The table lists the electron affinity, mean nearest-neighbour distance and band gap of 9 sheets that contain sulfur, calculated with PBE in ABINIT 10.8.3.

| crystal | electron affinity (eV) | mean nearest-neighbour distance (Å) | band gap (eV) |
|---|---|---|---|
| GeS | 3.3 | 2.37 | 1.32 |
| SiSn2S6 | 5.4 | 2.41 | 1.21 |
| GeSn2S6 | 5.4 | 2.48 | 1.25 |
| TiSn2S6 | 6.3 | 2.51 | 0.47 |
| HfSnS4 | 6.3 | 2.57 | 0.32 |
| ZrSnS4 | 6.3 | 2.57 | 0.27 |
| SnS | 3.2 | 2.58 | 1.32 |
| CdS | 4.4 | 2.69 | 0.86 |
| PbS | 2.8 | 2.69 | 1.65 |

A larger electron affinity mostly goes with a smaller band gap, though not in every case. The trend does not hold for GeSn2S6 and CdS, among others: GeSn2S6 has the larger electron affinity of the two (5.4 eV against 4.4 eV) but a larger band gap (1.25 eV against 0.86 eV). The mean electron affinity is 5.5 eV among the 6 crystals that contain tin and 3.5 eV among the rest.